The numbers below are calculated, not measured. They give densities for 11 crystals of space group P3m1 that contain nitrogen, from LDA runs in CP2K. The mean atomic mass follows from the formula alone. The calculations don't give it.

```
crystal      mean atomic mass (u)  density (g/cm³)
In4SbAsN2                      85            6.446
CdSiSbN                        69            5.665
Ga3AsPN                        55            5.188
AlIn3N4                        53            6.344
Al3Ga5As5N3                    53            4.992
GaB3Sb2N2                      47            6.308
AlGa4InN6                      42            5.976
YAl2InN4                       39            4.952
Ga4B2P3N3                      36            4.736
AlB3As2N6                      24            3.874
B4AsN3                         20            4.525
```

If you sort by mean atomic mass, the density mostly rises along with it. A higher mean atomic mass tends to mean a higher density. The trend breaks for Ga3AsPN and GaB3Sb2N2. Their mean atomic masses are 55 u and 47 u, their densities 5.188 g/cm³ and 6.308 g/cm³. So Ga3AsPN has the higher mean atomic mass but a lower density.

Why is Ga3AsPN less dense than GaB3Sb2N2 with heavier atoms? Its atoms take up more room, 17.55 Å³ against 12.30 Å³. The 3 crystals that contain antimony have a mean density of 6.140 g/cm³. The others average 5.073 g/cm³. AlB3As2N6 has the lowest density here, 3.874 g/cm³. At the other end is In4SbAsN2, with 6.446 g/cm³.